### Sheets that contain bromine: electron affinity and layer spacing

Collected below are 11 sheets that contain bromine and their electron affinity and layer spacing, each value the result of a rev-vdW-DF2 calculation in VASP 6.6.1.

| crystal | form | electron affinity (eV) | layer spacing (Å) |
|---|---|---|---|
| Sn2AsBr | 2 layers | 4.883 | 11.505 |
| Ge2BrN | 2 layers | 4.561 | 10.688 |
| WMoBr4O4 | 2 layers | 5.997 | 8.479 |
| CdBr2 | turned 180°, Br over Br | 4.404 | 6.998 |
| AuBr | 4 layers | 4.069 | 6.354 |
| PbBr2 | turned 180°, Br over Pb | 4.465 | 6.331 |
| CdPbBr4 | 2 layers | 4.253 | 6.319 |
| MnZnBr4 | 2 layers | 4.770 | 6.235 |
| NiSnBr6 | 2 layers | 5.471 | 6.185 |
| CrFeBr6 | 2 layers | 6.378 | 6.108 |
| AlTlBr4 | 2 layers | 4.063 | 5.680 |

As for layer spacing and electron affinity, the table gives no sign that one tracks the other. Sn2AsBr tops the list for layer spacing with 11.505 Å, while AlTlBr4 comes last with 5.680 Å.